Young's modulus and Poisson's ratio across crystals of space group Amm2

The table below lists 12 crystals of space group Amm2 with their Young's modulus and Poisson's ratio, all calculated with PET-OMat-S in UPET. It is worth remembering that not all crystals considered here are known to be makeable. Calculations of this kind cannot settle that, and some exist only on paper.

```
crystal       Young's modulus (GPa)  Poisson's ratio
VMoSi3Ge                        312             0.19
Hf2Co4Si3Ge                     233             0.28
MnFeNi9Pd                       222             0.30
Co2Ni2Pd3Pt                     206             0.29
Mn3Ni3Ge2                       149             0.23
Co3Cu3Sn2                       140             0.32
SrZrSi2                          94             0.20
Ga2In2SbP3                       76             0.27
Cu4Hg2GeSnS8                     64             0.33
Zn2CdNiO4                        57             0.41
Ca2CdPd                          41             0.31
NbVTe5                           37             0.34
```

Crystals with a higher Poisson's ratio mostly have a lower Young's modulus, although this is a tendency rather than a strict rule. An exception appears with MnFeNi9Pd and SrZrSi2. The Young's modulus of MnFeNi9Pd is higher (222 GPa, against 94 GPa for SrZrSi2), even though MnFeNi9Pd has the higher Poisson's ratio (0.30, against 0.20). The Poisson's ratio ranges from 0.19 for VMoSi3Ge up to 0.41 for Zn2CdNiO4.